**Calculated distance to the site's neighbours and change in volume per atom for point defects in crystals that contain indium**

Using VASP with PBE, we computed the distance to the site's neighbours and change in volume per atom of 14 point defects in crystals that contain indium. The results are listed in the table.

<table>
<tr><th>crystal</th><th>crystal structure</th><th>defect</th><th>mean distance to neighbours (Å)</th><th>change in volume (%)</th></tr>
<tr><td>Sc3InN4</td><td>P4/mmm</td><td>C-doped, −2.4% biaxial strain in the (001) plane, cell of 32 atoms</td><td>2.26</td><td>0.500</td></tr>
<tr><td>AlGaInAs3</td><td>P3m1</td><td>Cd-doped, cell of 24 atoms</td><td>2.62</td><td>-0.516</td></tr>
<tr><td>Sc6AlInN8</td><td>Pmmm</td><td>12.5% C</td><td>2.27</td><td>1.497</td></tr>
<tr><td>Al2GaInP4</td><td>P-4m2</td><td>6.25% Bi</td><td>2.65</td><td>2.853</td></tr>
<tr><td>AlIn2Sb3</td><td>I-4m2</td><td>Cd-doped, cell of 30 atoms</td><td>2.85</td><td>0.318</td></tr>
<tr><td>GaInAsP</td><td>P3m1</td><td>12.5% Hg</td><td>2.57</td><td>-0.575</td></tr>
<tr><td>InAs</td><td>zinc blende</td><td>N-doped, cell of 32 atoms</td><td>2.27</td><td>-3.688</td></tr>
<tr><td>AlGa3InSb5</td><td>R3m</td><td>Si-doped, cell of 30 atoms</td><td>2.54</td><td>-2.115</td></tr>
<tr><td>GaIn3N4</td><td>P3m1</td><td>25% C</td><td>2.22</td><td>1.555</td></tr>
<tr><td>Sc4InN5</td><td>I4/m</td><td>Ti-doped, cell of 30 atoms</td><td>2.18</td><td>-1.262</td></tr>
<tr><td>GaIn2N3</td><td>P3m1</td><td>25% Pb</td><td>2.30</td><td>3.818</td></tr>
<tr><td>YScInN3</td><td>P-3m1</td><td>5.56% C</td><td>2.38</td><td>0.586</td></tr>
<tr><td>AlIn2N3</td><td>P3m1</td><td>S-doped, cell of 36 atoms</td><td>2.48</td><td>3.689</td></tr>
<tr><td>GaInN2</td><td>P3m1</td><td>Hg-doped, cell of 36 atoms</td><td>2.26</td><td>0.408</td></tr>
</table>

The change in volume per atom and the distance to the site's neighbours did not appear to be related in any clear way. Cd-doped AlIn2Sb3 came out with the largest distance to the site's neighbours, 2.85 Å, and Ti-doped Sc4InN5 with the smallest distance to the site's neighbours, 2.18 Å.